**Debye temperature and refractive index in crystals that contain strontium, computed values**

This table holds the Debye temperature and refractive index of 19 crystals that contain strontium. The numbers come from PBEsol calculations run in VASP.

\begin{tabular}{lrr}
\hline
crystal & elastic Debye temperature (K) & long-wavelength refractive index \\
\hline
Sr3CdF8 (Pm-3m) & 345.50 & 1.55 \\
SrCdF4 (P4/nmm) & 318.26 & 1.60 \\
SrCaC2O6 (R-3) & 414.20 & 1.65 \\
SrBiSbO6 (P312) & 346.19 & 2.00 \\
Sr2BIN2 (R-3m) & 233.46 & 2.01 \\
BaSr2O3 (P-3m1) & 380.82 & 2.01 \\
Sr2TaGaO6 (Fm-3m) & 533.48 & 2.13 \\
SrZrO3 (cubic perovskite) & 576.38 & 2.15 \\
BaSrZr2O6 (Pmm2) & 518.77 & 2.19 \\
Sr2NCl (R-3m) & 325.74 & 2.20 \\
BaSr3S4 (Pm-3m) & 309.43 & 2.21 \\
SrCaBrN (P2/m) & 333.22 & 2.26 \\
SrCa2S3 (P-3m1) & 407.48 & 2.26 \\
SrMgFeH6 (F-43m) & 405.78 & 2.33 \\
SrZrSeO2 (P4/mmm) & 430.45 & 2.49 \\
BaSr2Ti3O9 (P-3m1) & 661.00 & 2.55 \\
BaSr5H3N3 (P31m) & 288.67 & 2.56 \\
SrCa2Te3 (P-3m1) & 234.26 & 2.58 \\
BaSr2Al3Ge3H3 (R3) & 374.20 & 3.82 \\
\hline
\end{tabular}

The refractive index spans from 1.55 for Sr3CdF8 to 3.82 for BaSr2Al3Ge3H3. The Debye temperature does not tell you much about the refractive index here. We see no clear trend.